### Debye temperature, formation energy, mean nearest-neighbour distance and Poisson's ratio in a set of crystals of three elements

Using UPET at the PET-MAD-S 1.6 level, I obtained the Debye temperature, formation energy, mean nearest-neighbour distance and Poisson's ratio for 18 crystals of three elements, as tabulated below.

```
crystal,structure,elastic Debye temperature (K),formation energy (eV/atom),mean nearest-neighbour distance (Å),Poisson's ratio
Cs2IF,P4/mbm,118.64,-2.320,3.1594,0.28
CuAu3Bi4,P2/m,141.72,0.031,2.8198,0.39
TaNbTe8,P422,173.72,-0.333,2.8961,0.23
CaLa2Se4,I-42d,253.43,-2.334,2.9932,0.27
Ta2NbRu3,P4/mmm,256.51,-0.329,2.7020,0.38
Zn4TeS3,Amm2,305.43,-0.855,2.3774,0.30
Ca3SbCl3,Pm-3m,309.57,-2.174,2.9724,0.22
Sr3CdF8,C2/m,328.86,-3.821,2.4125,0.34
Mg3GaP,Pm-3m,331.62,-0.058,2.6208,0.31
RhIrMo6,P-4m2,358.43,-0.055,2.5475,0.32
AlInP2,R3m,366.63,-0.526,2.4124,0.28
Pd4Si3Ge,Pm,369.96,-0.476,2.4535,0.31
Nb12BiSb3,Fm-3,370.00,-0.282,2.7152,0.27
Na3SiH7,P4/mbm,455.87,-0.136,1.8808,0.29
Zr5NbN6,C2/m,574.89,-1.833,2.2628,0.27
ZrNbC2,P4/mmm,698.84,-0.855,2.2911,0.22
YScN2,P4/mmm,715.66,-2.018,2.3552,0.17
ZrTi4N5,C2/m,769.22,-1.955,2.1052,0.25
```

As a rule, though not without exceptions, the crystals with a larger mean nearest-neighbour distance are those whose Debye temperature is lower. Compare Nb12BiSb3 and Zn4TeS3. The mean nearest-neighbour distance of Nb12BiSb3 is larger (2.7152 Å against 2.3774 Å), but its Debye temperature is higher (370.00 K against 305.43 K), contrary to the tendency. I find a mean Debye temperature of 686.59 K for the 3 crystals that contain nitrogen, and of 322.62 K for all others.